For 17 crystals of the NiAs type we calculated the lattice parameter a and density of states near the Fermi level with LDA, running VASP 6.6.1, and the results are summarised below. Note on the columns: the mean atomic mass is taken from the formula, not calculated.

| crystal | a (Å) | mean atomic mass (u) | DOS within 0.2 eV of the Fermi level (states/eV per atom) |
|---|---|---|---|
| FeSi | 2.68 | 41.97 | 0.89 |
| WN | 2.81 | 98.92 | 0.38 |
| TiN | 2.89 | 30.94 | 0.35 |
| MoP | 3.19 | 63.46 | 0.42 |
| TiSe | 3.34 | 63.42 | 0.57 |
| NbAs | 3.38 | 83.91 | 0.49 |
| TiP | 3.42 | 39.42 | 0.73 |
| PbC | 3.47 | 109.61 | 0.47 |
| ZrTe | 3.67 | 109.41 | 0.37 |
| SiGe | 3.70 | 50.36 | 0.35 |
| RhSn | 3.87 | 110.81 | 0.36 |
| TiSb | 3.95 | 84.81 | 0.90 |
| PdSn | 4.04 | 112.56 | 0.45 |
| PdTe | 4.14 | 117.01 | 0.46 |
| AuSn | 4.30 | 157.84 | 0.32 |
| LaTe | 4.36 | 133.25 | 0.73 |
| AlSn | 4.40 | 72.85 | 0.44 |

The values give no clear sign that mean atomic mass and density of states near the Fermi level are connected in this set. The mean density of states near the Fermi level is 0.64 states/eV per atom for the 4 crystals that contain titanium and 0.47 states/eV per atom for the others. The highest density of states near the Fermi level belongs to TiSb (0.90 states/eV per atom), the lowest density of states near the Fermi level to AuSn (0.32 states/eV per atom). Although their mean atomic masses are close, at 83.91 u for NbAs and 84.81 u for TiSb, the densities of states near the Fermi level differ clearly: 0.49 states/eV per atom against 0.90 states/eV per atom.